Listed here are 20 films with (001) faces that contain iron together with their mean nearest-neighbour distance and surface energy, each calculated with PET-OMat-S in UPET.

| crystal | crystal structure | film | mean nearest-neighbour distance (Å) | surface energy (J/m²) |
|---|---|---|---|---|
| Fe(001) | fcc | 10.3 Å | 2.444 | 2.587 |
| MnFe2Co2(001) | C2/m | 13.6 Å | 2.427 | 2.743 |
| FeS2(001) | Pa-3 | 5.3 Å | 2.194 | 1.017 |
| FeNi2(001) | P2/m | 12.1 Å | 2.470 | 2.199 |
| FeMoSi2(001) | P2_1 | 4.7 Å | 2.393 | 2.350 |
| CrAl2FeGe2(001) | P-4m2 | 11.5 Å | 2.549 | 1.169 |
| Fe4B3(001) | C2/c | 7.5 Å | 1.928 | 3.359 |
| FeCo2Se4(001) | C2/m | 5.4 Å | 2.261 | 0.573 |
| FeAsS(001) | P2_1/c | 8.0 Å | 2.203 | 0.969 |
| CrFe2(001) | Fmmm | 17.8 Å | 2.435 | 2.552 |
| FeSiO3(001) | C2/c | 9.9 Å | 1.705 | 1.233 |
| MnFeGe2(001) | P2_1 | 4.7 Å | 2.386 | 1.038 |
| Fe2Ni(001) | I4/mmm | 16.6 Å | 2.476 | 2.545 |
| Fe2N(001) | Pbcn | 7.1 Å | 1.859 | 1.705 |
| FeB(001) | Cmcm | 8.9 Å | 1.942 | 3.033 |
| FeAs4(001) | C2/c | 20.7 Å | 2.340 | 0.493 |
| FeCo5(001) | P2/m | 12.0 Å | 2.457 | 2.097 |
| FeSi(001) | P2_13 | 8.9 Å | 2.300 | 2.220 |
| FeCo(001) | Imma | 15.9 Å | 2.430 | 2.272 |
| FeSb2(001) | Pnnm | 4.7 Å | 2.446 | 0.781 |

Of the crystals in the table, Fe4B3(001) has the highest surface energy (3.359 J/m²) and FeAs4(001) the lowest (0.493 J/m²). For these crystals, knowing the surface energy gives little indication of the mean nearest-neighbour distance.